### Calculated band gap and net spin moment per atom of crystals that contain oxygen

Listed here are 14 crystals that contain oxygen together with their band gap and net spin moment per atom. The calculations used r2SCAN+D3(BJ) as implemented in the unnamed code. Mean atomic masses come straight from the formulas, not from the calculations.

| crystal | band gap (eV) | mean atomic mass (u) | net moment per atom (μB) |
|---|---|---|---|
| Sm2Hf2O7 (Fd-3m) | 1.1 | 69.97 | 0.909 |
| VClO (Pmmn) | 0.2 | 34.13 | 0.667 |
| YV3O6 (R3) | 0.0 | 33.77 | 0.600 |
| Nd2Hf2O7 (Fd-3m) | 1.9 | 68.86 | 0.545 |
| VO2 (P4_2/mnm) | 0.0 | 27.65 | 0.333 |
| TiRuO4 (Cmmm) | 0.0 | 35.49 | 0.330 |
| Ca2AlRuO6 (Fm-3m) | 0.5 | 30.42 | 0.300 |
| BaCaAlRuO6 (F-43m) | 0.6 | 40.15 | 0.300 |
| Ba2AlRuO6 (Fm-3m) | 0.6 | 49.87 | 0.300 |
| Sr3ZrRuO7 (I4mm) | 0.0 | 47.26 | 0.175 |
| ZrHfNbVO8 (I-4) | 0.8 | 45.13 | 0.167 |
| GaInCuO4 (R3m) | 0.0 | 44.58 | 0.144 |
| VMoO5 (P4/n) | 0.7 | 32.41 | 0.143 |
| NaTiWO4 (P3m1) | 0.0 | 45.53 | 0.101 |

No clear trend links net spin moment per atom to band gap in this set. The mean net spin moment per atom is 0.540 μB among the 3 crystals that contain hafnium and 0.308 μB among the others. The largest net spin moment per atom in the table belongs to Sm2Hf2O7, at 0.909 μB, and the smallest to NaTiWO4, at 0.101 μB.